Table: gap between filled and empty levels, maximum shift of a host atom, outward shift of the neighbours and defect formation energy of fluorine vacancies

This table collects calculated gap between filled and empty levels, maximum shift of a host atom, outward shift of the neighbours and defect formation energy for 10 fluorine vacancies. The calculations used PBE and were carried out in VASP.

```
crystal  crystal structure                                                                              defect  gap between filled and empty levels (eV)  max. shift of a host atom (Å)  mean outward shift of neighbours (Å)  defect formation energy (eV)
KH3F4                 R-3c                                           F vacancy (next to 1 H), cell of 31 atoms                                     4.519                          0.769                                 -0.77                          5.83
TlBiF4                P2_1                                           F vacancy (site 2 of 4), cell of 23 atoms                                     0.878                          0.492                                 -0.12                          4.44
Mg3ZnF8               Pmmm                                           F vacancy (site 2 of 4), cell of 35 atoms                                     0.312                          0.176                                 -0.10                          5.54
VF2               P4_2/mnm                                                         F vacancy, cell of 23 atoms                                     0.000                          0.112                                 -0.09                          5.64
CaF2              fluorite                                                         F vacancy, cell of 23 atoms                                     0.605                          0.023                                  0.02                          6.57
MgF2              P4_2/mnm                F vacancy, +1.5% biaxial strain in the (001) plane, cell of 23 atoms                                     0.475                          0.035                                  0.02                          1.47
MgNiF4                Cmmm                                 F vacancy (next to 1 Mg and 2 Ni), cell of 23 atoms                                     0.450                          0.194                                  0.03                          4.29
Na2LiF3              P-3m1                                 F vacancy (next to 3 Li and 3 Na), cell of 23 atoms                                     0.000                          0.152                                  0.09                          6.70
Na5AgF6               P2/m                                           F vacancy (site 3 of 4), cell of 23 atoms                                     0.000                          0.221                                  0.17                          5.88
MgHgF4                Cmmm  F vacancy (2-fold site), −0.8% biaxial strain in the (100) plane, cell of 23 atoms                                     0.000                          0.866                                  0.20                          3.45
```

There is an inverse tendency: where the outward shift of the neighbours is larger, the gap between filled and empty levels is usually smaller. One exception is the F vacancy in MgNiF4 compared with the F vacancy in VF2. Its outward shift of the neighbours of 0.03 Å exceeds the -0.09 Å of the F vacancy in VF2, while its gap between filled and empty levels of 0.450 eV is larger than the 0.000 eV of the F vacancy in VF2.

The energies refer to neutral defects and to exchange of atoms with the pure elements.